### Table of maximum atomic spin moment and gap between filled and empty levels: point defects in crystals that contain magnesium

I ran PBE calculations in Quantum ESPRESSO 7.5 for 8 point defects in crystals that contain magnesium and collected their maximum atomic spin moment and gap between filled and empty levels in the table below.

```
crystal      crystal structure                                                              defect  max. spin moment of an atom (μB)  gap between filled and empty levels (eV)
Li2MgPbP2O8                P-3                                                             4.17% N                             0.484                                       0.8
LiMgVO4                   Cmcm                                           N-doped, cell of 28 atoms                             0.518                                       0.4
MgO                     I4/mmm  N-doped, −1.2% biaxial strain in the (001) plane, cell of 32 atoms                             0.563                                       0.3
Mg2SiGeO6                   R3                                          Sb-doped, cell of 40 atoms                             0.142                                       0.1
MgZn2O3                     Cm                                           N-doped, cell of 36 atoms                             0.467                                       0.1
Mg2As2O7                  C2/m                                                             14.3% P                             0.429                                       0.0
MgHfN2                   I-42d                                          In-doped, cell of 32 atoms                             0.140                                       0.0
Mg4ZrN4                  P-43m                                          Cu-doped, cell of 36 atoms                             0.177                                       0.0
```

As a rule in this table, a larger gap between filled and empty levels goes together with a larger maximum atomic spin moment. One pair that does not fit is Li2MgPbP2O8 with 4.17% N (gap between filled and empty levels 0.8 eV, maximum atomic spin moment 0.484 μB) and N-doped MgO (gap between filled and empty levels 0.3 eV, maximum atomic spin moment 0.563 μB). The gap between filled and empty levels of Li2MgPbP2O8 with 4.17% N is larger, and still its maximum atomic spin moment is smaller.